For 10 crystals of two elements, the density and net spin moment per atom were calculated with PBE using VASP 6.6.1, and the results are collected in the table below. Note on the mean atomic mass: it follows from the composition and is not an output of the calculations.

\begin{tabular}{lrrrr}
\hline
crystal & structure & density (g/cm³) & net moment per atom (μB) & mean atomic mass (u) \\
\hline
CoCu5 & P4/mmm & 8.82 & 0.271 & 62.78 \\
TbSe & rock salt & 7.84 & 2.780 & 118.95 \\
VSe2 & Pnnm & 5.94 & 0.355 & 69.63 \\
FeP & Pnma & 6.35 & 0.000 & 43.41 \\
CoIr & NiAs type & 16.13 & 0.857 & 125.58 \\
CoRu7 & Pmmm & 11.81 & 0.136 & 95.80 \\
FeAu & R-3m & 13.72 & 1.450 & 126.41 \\
FePd & CsCl type & 9.50 & 1.707 & 81.13 \\
MnAs & Pnma & 7.04 & 0.000 & 64.93 \\
CoCu3 & Cu3Au type & 8.81 & 0.311 & 62.39 \\
\hline
\end{tabular}

As a rule, though not in every case, the mean atomic mass is higher where the net spin moment per atom is larger. The tendency does not hold for TbSe and FeAu. The net spin moment per atom is 2.780 μB for TbSe and 1.450 μB for FeAu, while the mean atomic mass is 118.95 u and 126.41 u respectively, so the mean atomic mass of TbSe is lower. VSe2 and CoRu7 provide a further counter-example. The net spin moment per atom is larger for VSe2 than for CoRu7, at 0.355 μB and 0.136 μB respectively, whereas the mean atomic mass of VSe2 (69.63 u) is lower than that of CoRu7 (95.80 u).